The table lists the mean nearest-neighbour distance and surface energy of 9 films with (100) faces, which we calculate with MACE-MPA-0 in MACE.

```
crystal,crystal structure,film,mean nearest-neighbour distance (Å),surface energy (J/m²)
TiNbP2(100),Imm2,5.0 Å,2.46,2.363
VCoCu(100),I4mm,7.5 Å,2.37,2.243
AlGa2N3(100),Cmc2_1,4.7 Å,1.86,1.682
SnO2(100),Pbcn,7.2 Å,2.03,1.566
Ni3Sn(100),Pmmn,6.3 Å,2.55,1.488
ZrHfO4(100),I-4m2,6.0 Å,2.01,0.888
ZrO2(100),I4_1/amd,10.1 Å,2.05,0.861
HfTiO4(100),P-42_1m,9.3 Å,1.90,0.791
Al2GaAs3(100),I-4m2,6.0 Å,2.45,0.627
```

We find no clear link between mean nearest-neighbour distance and surface energy here. TiNbP2(100) and Al2GaAs3(100) have nearly the same mean nearest-neighbour distance (2.46 Å and 2.45 Å), but clearly different values of surface energy: 2.363 J/m² and 0.627 J/m².